# Crystals of space group P3m1 that contain sulfur: calculated mean nearest-neighbour distance and formation energy

For 15 crystals of space group P3m1 that contain sulfur, we calculated the mean nearest-neighbour distance and formation energy with rev-vdW-DF2, using VASP. The results are given below. The mean atomic mass is not a calculated result but follows directly from the chemical formula. Whether each of these crystals can be synthesised is not established by such calculations. Some of them exist only on paper.

| crystal | mean atomic mass (u) | mean nearest-neighbour distance (Å) | formation energy (eV/atom) |
|---|---|---|---|
| In4TeSe2S | 97 | 2.6917 | −0.44 |
| Hf2TeSe2S | 112 | 2.6800 | −1.12 |
| ZrMoSn2Se4S4 | 72 | 2.6133 | −0.68 |
| NbMoTe2SeS | 93 | 2.6021 | −0.60 |
| ReSn2Se3S3 | 84 | 2.5826 | −0.27 |
| MoSnSe2S2 | 73 | 2.5604 | −0.41 |
| Re2Te2SeS | 123 | 2.5533 | 0.01 |
| VSn3SeS7 | 59 | 2.5529 | −0.55 |
| TaReTe2S2 | 114 | 2.5468 | −0.40 |
| TaMoSe3S | 91 | 2.5322 | −0.80 |
| NbMoSe3S | 76 | 2.5320 | −0.83 |
| TaReTeS3 | 98 | 2.4913 | −0.67 |
| W3SnSeS7 | 81 | 2.4721 | −0.65 |
| NbWSeS3 | 75 | 2.4675 | −0.98 |
| SnPbCS | 92 | 2.4251 | 0.44 |

The mean nearest-neighbour distance is largest for In4TeSe2S (2.6917 Å) and smallest for SnPbCS (2.4251 Å). No systematic trend connects the mean atomic mass with the mean nearest-neighbour distance in the table.